Tabulated are calculated elastic constant C11 and elastic constant C12 (LDA, GPAW 26.7.0) for 16 crystals of the Cu3Au type.

```
crystal	C11 (GPa)	C12 (GPa)
VRh3	480.7	214.69
Ag3Sn	143.8	102.53
Cd3Ni	141.5	102.67
LaPd3	206.5	112.95
YPd3	222.5	132.41
Al3Rh	224.3	118.30
FeNi3	348.1	201.16
AgMo3	322.7	224.22
TaHg3	194.0	120.42
LuPd3	237.6	143.12
ScPd3	252.3	154.03
Ni3Ru	380.8	234.28
Zn3Sn	112.3	58.84
TaRh3	484.2	220.41
Pd3Ru	346.2	215.27
Ni3Sn	305.8	162.41
```

Where the elastic constant C12 is higher, the elastic constant C11 is usually higher too. The trend does not hold for AgMo3 and VRh3: with a higher elastic constant C12 (224.22 GPa against 214.69 GPa), AgMo3 has a lower elastic constant C11 (322.7 GPa against 480.7 GPa). Ni3Ru has the highest elastic constant C12 (234.28 GPa), Zn3Sn the lowest (58.84 GPa). With only one element changing down its group, the elastic constant C12 declines throughout: ScPd3 154.03 GPa, YPd3 132.41 GPa, LaPd3 112.95 GPa.